Computed bulk modulus and elastic constant C44 for crystals of three elements

The table collects MACE-MPA-0 results from MACE 0.3.16 for the bulk modulus and elastic constant C44 of 10 crystals of three elements.

| crystal | bulk modulus (GPa) | C44 (GPa) |
|---|---|---|
| Y2TeO6 (R-3) | 21.37 | 36 |
| Na5Sr2As3 (I4/mmm) | 25.89 | 16 |
| Lu2MgGa (Heusler) | 56.03 | 43 |
| Au2SnBi (P-6m2) | 67.51 | 16 |
| CaHfAs2 (R-3m) | 72.47 | 61 |
| Al2CS (I-42d) | 115.97 | 81 |
| MgSnN2 (R3m) | 129.02 | 47 |
| MgZnO2 (P-6m2) | 140.38 | 82 |
| TiAlPt2 (P4/mmm) | 201.03 | 109 |
| Nb2CoIr (P4/mmm) | 225.01 | 67 |

The bulk modulus ranges from 21.37 GPa for Y2TeO6 to 225.01 GPa for Nb2CoIr. Crystals with a higher elastic constant C44 tend to have a higher bulk modulus as well, although the trend is not strict. Compared with Nb2CoIr, MgZnO2 has a higher elastic constant C44 (82 GPa against 67 GPa) but a lower bulk modulus (140.38 GPa against 225.01 GPa), contrary to the trend.